**Calculated volume per atom and density for crystals that contain boron**

This table covers 12 crystals that contain boron. Their volume per atom and density come from PBE calculations run in VASP. The mean atomic mass column is derived from each formula rather than computed.

| crystal | structure | volume per atom (Å³) | mean atomic mass (u) | density (g/cm³) |
|---|---|---|---|---|
| PdRu2B4 | P4/mmm | 15.94 | 50.3 | 5.24 |
| Si2B | P4/nmm | 11.66 | 22.3 | 3.18 |
| Be2B3 | P6/mmm | 8.69 | 10.1 | 1.93 |
| Cs2BN2 | P4/mmm | 34.42 | 60.9 | 2.94 |
| YB3 | Pmma | 11.24 | 30.3 | 4.48 |
| TiB6 | Pm-3m | 9.50 | 16.1 | 2.81 |
| Cs2B | antifluorite | 48.02 | 92.2 | 3.19 |
| BAs | NiAs type | 12.59 | 42.9 | 5.65 |
| BP | WC type | 10.42 | 20.9 | 3.33 |
| Al3B2Sb | P-6m2 | 16.56 | 37.4 | 3.75 |
| Sc3AuB | P6_3/mmc | 18.58 | 68.5 | 6.12 |
| ReB | P4/mmm | 11.75 | 98.5 | 13.92 |

The largest volume per atom in the table belongs to Cs2B, at 48.02 Å³, and the smallest to Be2B3, at 8.69 Å³. Crystals with a higher mean atomic mass mostly have a larger volume per atom as well. Compare ReB with Cs2BN2: the mean atomic mass is 98.5 u against 60.9 u, while the volume per atom is 11.75 Å³ against 34.42 Å³, so ReB has the smaller volume per atom despite the higher mean atomic mass.